This table lists 14 crystals of four elements. For each one it gives the Young's modulus, band gap and elastic constant C13. All values were calculated with PBE in the unnamed code.

| crystal | structure | Young's modulus (GPa) | band gap (eV) | C13 (GPa) |
|---|---|---|---|---|
| CsBa2AsBr2 | P-6m2 | 26 | 1.1 | 10 |
| Mg4SiSn3As8 | P3m1 | 46 | 0.0 | 24 |
| Al2GaTlSb4 | P-4m2 | 60 | 0.0 | 31 |
| NaSc2AgTe4 | P4/mmm | 61 | 0.0 | 29 |
| FeAgC2O6 | R-3 | 71 | 0.4 | 46 |
| Ca4BiPO | I4mm | 83 | 1.1 | 23 |
| La2FeCoSi2 | P-4m2 | 97 | 0.0 | 32 |
| CaMgZr2P4 | P4/mmm | 140 | 0.0 | 37 |
| Hf2Si2PCl | P4mm | 188 | 0.0 | 74 |
| BaLaNi2O6 | P4/mmm | 202 | 0.0 | 113 |
| ZrHfGe2O8 | I-4 | 229 | 3.9 | 125 |
| Li2TaAsO6 | R-3 | 274 | 2.7 | 116 |
| Nb4PC2S | P-6m2 | 288 | 0.0 | 167 |
| ZrNbCN | P3m1 | 375 | 0.0 | 129 |

Now compare the elastic constant C13 with the Young's modulus. A higher elastic constant C13 mostly comes with a higher Young's modulus. The trend isn't perfect. Compare Al2GaTlSb4 with Ca4BiPO. Elastic constant C13: 31 GPa and 23 GPa. Young's modulus: 60 GPa and 83 GPa. So Al2GaTlSb4 has the higher elastic constant C13, but its Young's modulus is lower. Mean elastic constant C13: 114 GPa for the 3 crystals that contain carbon, 56 GPa for the others.